# Interlayer binding energy, minimum direct gap, layer spacing and mean nearest-neighbour distance of sheets that contain tellurium

VASP 6.6.1 calculations at the rev-vdW-DF2 level were carried out for 7 sheets that contain tellurium, and the resulting interlayer binding energy, minimum direct gap, layer spacing and mean nearest-neighbour distance are tabulated below.

| crystal | form | binding energy of the two layers (J/m²) | minimum direct gap (eV) | layer spacing (Å) | mean nearest-neighbour distance (Å) |
|---|---|---|---|---|---|
| PbSb2Te4 | parallel, Te over Sb | 0.31 | 0.492 | 14.35 | 3.10 |
| SnBiSbTe4 | turned 180°, Te over a deeper Te | 0.33 | 0.494 | 14.16 | 3.10 |
| Bi2Te2Se | turned 180°, Te over Se | 0.17 | 0.734 | 11.20 | 3.03 |
| Ga2TeSe | parallel, Te over Se | 0.16 | 0.779 | 8.94 | 2.52 |
| MoTe2 | parallel, Te over a hollow | 0.36 | 1.057 | 7.04 | 2.73 |
| WTeSe | turned 180°, Te over a hollow | 0.32 | 0.871 | 6.94 | 2.62 |
| MoTeSe | parallel, Te over a hollow | 0.37 | 0.834 | 6.74 | 2.61 |

Where the minimum direct gap is larger, the layer spacing is, as a rule, smaller. An exception is formed by MoTe2 and MoTeSe: the minimum direct gap of MoTe2 (1.057 eV) is larger than that of MoTeSe (0.834 eV), yet its layer spacing (7.04 Å) is larger than that of MoTeSe (6.74 Å). The largest layer spacing in the table is found for PbSb2Te4 (14.35 Å), the smallest for MoTeSe (6.74 Å).